### Elemental crystals: elastic constant C12 and mean nearest-neighbour distance

The table gives calculated values of the elastic constant C12 and mean nearest-neighbour distance for 19 elemental crystals. The calculations were done in SevenNet with SevenNet-0.

| crystal | C12 (GPa) | mean nearest-neighbour distance (Å) |
|---|---|---|
| Ba (bcc) | 16.97 | 4.2602 |
| In (fcc) | 29.36 | 3.3946 |
| Sc (bcc) | 43.29 | 3.1831 |
| Sb (Pm-3m) | 7.14 | 3.1066 |
| Mg (bcc) | 33.31 | 3.0936 |
| Au (fcc) | 130.34 | 2.9495 |
| Ag (fcc) | 84.41 | 2.9468 |
| Ti (fcc) | 99.06 | 2.9086 |
| Au (I4/mmm) | 124.87 | 2.9025 |
| Sn (diamond) | 30.14 | 2.8764 |
| Nb (bcc) | 156.66 | 2.8749 |
| Ag (bcc) | 92.71 | 2.8650 |
| Al (fcc) | 67.45 | 2.8552 |
| Pt (fcc) | 236.84 | 2.8136 |
| Pd (fcc) | 150.05 | 2.7968 |
| Rh (fcc) | 228.88 | 2.7217 |
| Co (fcc) | 99.44 | 2.4907 |
| Ni (hcp) | 174.17 | 2.4769 |
| Si (diamond) | 69.78 | 2.3656 |

Among these crystals, the elastic constant C12 is highest for Pt (236.84 GPa) and lowest for Sb (7.14 GPa). As a rough trend, the mean nearest-neighbour distance is smaller for crystals whose elastic constant C12 is higher. An exception is Nb: its elastic constant C12 is higher than that of Si (156.66 GPa against 69.78 GPa), yet its mean nearest-neighbour distance is larger (2.8749 Å against 2.3656 Å).